## Table of net spin moment per atom and density of states near the Fermi level for crystals that contain oxygen

Below you find the net spin moment per atom and density of states near the Fermi level of 11 crystals that contain oxygen. None of these values were measured. They were calculated with PBEsol+U in VASP 6.6.1. The crystal structures were relaxed before these calculations. This was done with another method, PBE. The mean atomic mass was not computed by the program. It is simply worked out from the formula.

| crystal | net moment per atom (μB) | DOS within 0.2 eV of the Fermi level (states/eV per atom) | mean atomic mass (u) |
|---|---|---|---|
| TiRuPb2O6 (Pmm2) | 0.081 | 0.38 | 65.93 |
| MgCd2CuO4 (P3m1) | 0.126 | 0.20 | 47.08 |
| MnFeAs2O6 (Cm) | 0.902 | 0.11 | 35.66 |
| Eu3CoO4 (Pm-3m) | 2.833 | 1.10 | 72.35 |
| YTiO3 (P6_3/mmc) | 0.045 | 0.25 | 36.95 |
| MnFeSb2O6 (Cm) | 0.892 | 0.18 | 45.03 |
| VO2 (P4_2/mnm) | 0.333 | 0.55 | 27.65 |
| TiVO4 (I-4m2) | 0.167 | 0.51 | 27.13 |
| SrCaRu2O6 (Fm-3m) | 0.347 | 0.50 | 42.58 |
| VMnB2O6 (R-3) | 0.600 | 0.33 | 22.35 |
| SrCaRu2O6 (P4/mmm) | 0.379 | 0.48 | 42.58 |

Which crystal has the largest net spin moment per atom? The answer is Eu3CoO4, with 2.833 μB. The smallest net spin moment per atom is found for YTiO3, with 0.045 μB. The net spin moment per atom does not rise or fall in any clear way with the mean atomic mass. For these crystals, the two seem unrelated. Some crystals contain titanium. There are 3 of them. On average, their net spin moment per atom is 0.098 μB. For the others, the average is 0.801 μB.